Calculations with r2SCAN in VASP provided the band gaps of the 10 crystals of space group Pm-3m that contain selenium collected in the following table. Of the quantities listed, the mean atomic mass alone is taken from the formula and not from the calculations.

| crystal | mean atomic mass (u) | band gap (eV) |
|---|---|---|
| Te3Se5 | 97.21 | 0.000 |
| HfSn3Se8 | 97.20 | 0.000 |
| Lu3ZrSe4 | 116.50 | 0.000 |
| NbSe | 85.94 | 0.000 |
| La4Se3S | 103.08 | 0.000 |
| Ba3GeSe4 | 100.06 | 1.081 |
| SrCa3Se4 | 65.47 | 2.553 |
| Mg4Se3S | 45.77 | 2.575 |
| Ca4Se3S | 53.66 | 2.600 |
| Sr4Se3S | 77.43 | 2.706 |

Descending one group of the periodic table in a single element gives the series Mg4Se3S 2.575 eV, Ca4Se3S 2.600 eV, Sr4Se3S 2.706 eV, along which the band gap increases throughout. The mean atomic mass and the band gap vary largely in opposite directions: a higher mean atomic mass usually coincides with a smaller band gap.

A counterexample is provided by Ba3GeSe4 and NbSe. With a mean atomic mass of 100.06 u, Ba3GeSe4 exceeds the 85.94 u of NbSe in this respect, yet its band gap is larger: 1.081 eV, as opposed to 0.000 eV for NbSe. The 4 crystals that contain sulfur have a mean band gap of 1.970 eV, while the remaining crystals have a mean of 0.606 eV.